Each row holds one of 19 sulfur vacancies. The columns give gap between filled and empty levels and defect formation energy. The values come from calculations with PBEsol in VASP.

| crystal | crystal structure | defect | gap between filled and empty levels (eV) | defect formation energy (eV) |
|---|---|---|---|---|
| LiHS | Pmc2_1 | S vacancy (site 2 of 2), cell of 23 atoms | 3.5 | 2.242 |
| Cs4Au6S5 | P31m | S vacancy (3-fold site), cell of 29 atoms | 2.0 | 1.563 |
| Mg8SeS7 | P3m1 | S vacancy (site 6 of 7), cell of 47 atoms | 1.9 | 4.214 |
| ZnCdSeS | R3m | S vacancy, cell of 27 atoms | 1.8 | 2.433 |
| ZnCd6S7 | R3 | S vacancy (site 3 of 3), cell of 27 atoms | 1.8 | 2.714 |
| MgS | P6_3mc | S vacancy (site 2 of 2), cell of 31 atoms | 1.6 | 4.232 |
| MgZn2S3 | P3m1 | S vacancy (next to 4 Zn), cell of 23 atoms | 1.5 | 3.753 |
| ZnS | P6_3mc | S vacancy (site 2 of 2), +1.6% biaxial strain in the (0001) plane, cell of 31 atoms | 1.5 | 2.195 |
| WSeS | – | S vacancy, sheet, cell of 35 atoms | 1.3 | 3.257 |
| W2MoS6 | – | S vacancy (next to 3 W), sheet, cell of 26 atoms | 1.3 | 2.989 |
| Na6LiAgS4 | C2/m | S vacancy (next to 1 Ag), cell of 23 atoms | 1.3 | 3.339 |
| MgHgS2 | R3m | S vacancy (next to 1 Hg and 3 Mg), cell of 27 atoms | 1.1 | 2.476 |
| MoSeS | – | S vacancy, sheet, cell of 35 atoms | 1.0 | 3.104 |
| Mg3Cd3Se2S4 | Cm | S vacancy (site 4 of 4), cell of 35 atoms | 0.8 | 2.493 |
| Hf2SN2 | Immm | S vacancy, cell of 24 atoms | 0.6 | 4.353 |
| CdPb2SeS2 | P3m1 | S vacancy (next to 6 Pb), cell of 23 atoms | 0.4 | 1.995 |
| ZnCo2S4 | spinel | S vacancy, cell of 27 atoms | 0.2 | 2.453 |
| Zn2Hg2SeS3 | P3m1 | S vacancy (next to 1 Hg and 3 Zn), cell of 31 atoms | 0.1 | 2.161 |
| TiS2 | Fd-3m | S vacancy, cell of 23 atoms | 0.0 | 1.752 |

At 3.5 eV, the S vacancy in LiHS has the largest gap between filled and empty levels in the table. At the other end stands the S vacancy in TiS2, with 0.0 eV. No clear link between the defect formation energy and the gap between filled and empty levels appears in these data. The crystals the S vacancy in ZnCdSeS and the S vacancy in ZnCo2S4 have nearly the same defect formation energy, 2.433 eV and 2.453 eV. Their gap between filled and empty levels differs clearly, with 1.8 eV for the S vacancy in ZnCdSeS and 0.2 eV for the S vacancy in ZnCo2S4. The energies are for neutral defects. Exchange of atoms is with the pure elements.